The table lists 6 crystals of space group P2/m that contain oxygen with their minimum direct gap and lattice parameter a. Every value comes from my PBE+D3 calculations in CP2K.

| crystal | minimum direct gap (eV) | a (Å) |
|---|---|---|
| BaSrBi4O12 | 1.2 | 5.63 |
| BaSrSb4O12 | 2.5 | 5.44 |
| AlGaCu2O4 | 1.2 | 5.08 |
| BaSrAs4O12 | 2.9 | 4.99 |
| NaGaH4O4 | 2.9 | 4.69 |
| LiGaH4O4 | 3.2 | 4.62 |

The spread in lattice parameter a is set by BaSrBi4O12, at 5.63 Å, and LiGaH4O4, at 4.62 Å. I see a general trend: a larger minimum direct gap usually comes with a smaller lattice parameter a. Compare BaSrSb4O12 with AlGaCu2O4. The minimum direct gap of BaSrSb4O12 is 2.5 eV, that of AlGaCu2O4 1.2 eV, but the lattice parameter a of BaSrSb4O12, 5.44 Å, is larger than that of AlGaCu2O4, 5.08 Å. The series BaSrAs4O12 4.99 Å, BaSrSb4O12 5.44 Å, BaSrBi4O12 5.63 Å shows the lattice parameter a growing steadily as the element moves down the group. Among the 3 crystals that contain gallium, the mean lattice parameter a is 4.80 Å, compared with 5.35 Å for the remaining ones.